Below are gap between filled and empty levels, change in volume per atom and distance to the site's neighbours of 11 gallium-doped crystals that contain nitrogen. All values were calculated with r2SCAN using VASP 6.6.1.

| crystal | crystal structure | defect | gap between filled and empty levels (eV) | change in volume (%) | mean distance to neighbours (Å) |
|---|---|---|---|---|---|
| Sc2AlInN4 | I-4m2 | Ga-doped, cell of 32 atoms | 1.9 | -1.1 | 2.24 |
| Sc3AlInN5 | Cm | Ga-doped, cell of 30 atoms | 1.8 | -1.0 | 2.21 |
| SiGeSnN4 | Imma | Ga-doped, cell of 28 atoms | 0.0 | 0.6 | 2.06 |
| Al2InN3 | P3m1 | Ga-doped, cell of 36 atoms | 1.0 | 0.5 | 2.00 |
| Mg3MoN4 | Pmn2_1 | Ga-doped, cell of 32 atoms | 0.0 | -0.3 | 1.99 |
| AlN | wurtzite | Ga-doped, cell of 48 atoms | 4.8 | 0.4 | 1.95 |
| Ti5SiN8 | I-4 | Ga-doped, cell of 28 atoms | 0.0 | -0.1 | 1.92 |
| Si3Ge2SnN8 | C2 | Ga-doped, cell of 28 atoms | 0.3 | 2.3 | 1.91 |
| Si3Ge3N8 | P3 | Ga-doped, cell of 28 atoms | 0.2 | 1.0 | 1.90 |
| BN | zinc blende | Ga-doped, cell of 54 atoms | 4.8 | 3.2 | 1.79 |
| Sr2SiCN4 | C2/m | Ga-doped, cell of 32 atoms | 0.3 | 1.0 | 1.73 |

Sorting by gap between filled and empty levels gives no recognizable pattern in distance to the site's neighbours. For the remaining entries the mean gap between filled and empty levels is 2.4 eV, against 0.2 eV for the 5 that contain silicon.